### The surface energy and mean nearest-neighbour distance of films with (111) faces

Using LAMMPS 22 Jul 2025 with MEAM, the surface energy and mean nearest-neighbour distance were computed for 17 films with (111) faces. The table below summarises the results.

| crystal | crystal structure | film | surface energy (J/m²) | mean nearest-neighbour distance (Å) |
|---|---|---|---|---|
| Pd(111) | fcc | 11.2 Å | 1.43 | 2.739 |
| Cr(111) | bcc | 9.9 Å | 2.45 | 2.397 |
| Co(111) | fcc | 18.3 Å | 2.09 | 2.479 |
| TiPt3(111) | Cu3Au type | 13.5 Å | 2.22 | 2.775 |
| AlPt3(111) | Cu3Au type | 8.9 Å | 1.77 | 2.696 |
| Al(111) | fcc | 11.6 Å | 0.63 | 2.860 |
| W(111) | bcc | 7.3 Å | 4.02 | 2.602 |
| AlFe3(111) | Cu3Au type | 6.2 Å | 1.87 | 2.543 |
| Ni3Cu(111) | Cu3Au type | 10.1 Å | 1.45 | 2.480 |
| TiCo3(111) | Cu3Au type | 6.1 Å | 2.38 | 2.470 |
| Pt(111) | fcc | 11.4 Å | 1.71 | 2.770 |
| NiPt3(111) | Cu3Au type | 6.7 Å | 1.68 | 2.672 |
| AlNi3(111) | Cu3Au type | 6.1 Å | 1.65 | 2.486 |
| Ni(111) | fcc | 8.0 Å | 1.60 | 2.466 |
| Cu3Pt(111) | Cu3Au type | 10.8 Å | 1.38 | 2.581 |
| Ir(111) | fcc | 6.7 Å | 2.84 | 2.715 |
| Cu(111) | fcc | 4.2 Å | 1.15 | 2.470 |

The mean nearest-neighbour distance ranged from 2.397 Å for Cr(111) to 2.860 Å for Al(111). The mean nearest-neighbour distance and the surface energy did not appear to be related in any clear way for these crystals.